# Films with (100) faces that contain sulfur: ionisation energy, band gap and surface energy

Using VASP with PBEsol, we computed the ionisation energy, band gap and surface energy of 15 films with (100) faces that contain sulfur. The table gives the values.

```
crystal	crystal structure	film	ionisation energy (eV)	band gap (eV)	surface energy (J/m²)
Cs2S3(100)	Cmc2_1	11.4 Å	4.3	1.5	0.186
Pb5TeSe2S2(100)	I4mm	4.3 Å	4.8	1.5	0.236
CdPbS2(100)	Pmn2_1	3.9 Å	5.2	1.4	0.262
Be2Cd3TeS4(100)	I-4m2	3.9 Å	4.4	1.3	0.297
BaSeS3(100)	P2_1/m	10.9 Å	4.8	1.1	0.312
CdHgS2(100)	Pmn2_1	6.2 Å	5.9	1.7	0.317
CdSO4(100)	Pmn2_1	16.3 Å	7.7	3.0	0.392
Ag3AsS4(100)	Pmn2_1	3.9 Å	5.5	1.4	0.438
GaInS2(100)	Pmn2_1	7.6 Å	5.8	1.0	0.458
ZnCd2S3(100)	C2	6.0 Å	5.9	1.9	0.481
Zn5SeS4(100)	Imm2	7.7 Å	6.0	2.4	0.487
Al2In2S5O(100)	C2	18.1 Å	5.7	0.9	0.540
MgZn2S3(100)	I-4m2	7.7 Å	6.2	2.7	0.541
Bi2SO2(100)	Pnnm	5.7 Å	5.2	1.1	0.623
TiCdCu2S4(100)	I-42m	8.2 Å	6.1	0.6	0.802
```

On the whole, the surface energy tended to be higher where the ionisation energy was higher. An exception to this was found in CdSO4(100) compared with Bi2SO2(100): 7.7 eV against 5.2 eV for the ionisation energy, which is higher for CdSO4(100), but 0.392 J/m² against 0.623 J/m² for the surface energy, which is lower for CdSO4(100).